Calculated shear modulus, bulk modulus, maximum zone-centre phonon frequency without LO shift and formation energy for crystals of three elements

Using SIESTA 5.4.2 at the vdW-DF2 level, we have calculated the shear modulus, bulk modulus, maximum zone-centre phonon frequency without LO shift and formation energy of 7 crystals of three elements, and the table below sets them side by side.

```
crystal          shear modulus (GPa)  bulk modulus (GPa)  max. phonon at Γ, no LO shift (cm⁻¹)  formation energy (eV/atom)
TiPbCl6 (R3)                    6.91               22.15                                 298.3                      -1.873
AlInO3 (R3m)                   82.56              157.32                                 602.5                      -2.527
Li4BrCl3 (Cmmm)                19.37               32.79                                 405.1                      -2.278
ZnSnO2 (P4mm)                  14.29               48.29                                 471.6                      -1.469
ScAlO3 (R3m)                   92.49              173.32                                 632.0                      -3.676
Ti2GeO6 (C2)                   13.17               19.03                                 887.3                      -2.713
LiY6In (P-6m2)                 17.59               38.31                                 277.0                      -0.009
```

We can see a general tendency here: where the formation energy is higher, the maximum zone-centre phonon frequency without LO shift is mostly lower. The tendency does not hold for ZnSnO2 and TiPbCl6. With a higher formation energy (-1.469 eV/atom against -1.873 eV/atom), ZnSnO2 still has a higher maximum zone-centre phonon frequency without LO shift (471.6 cm⁻¹ against 298.3 cm⁻¹).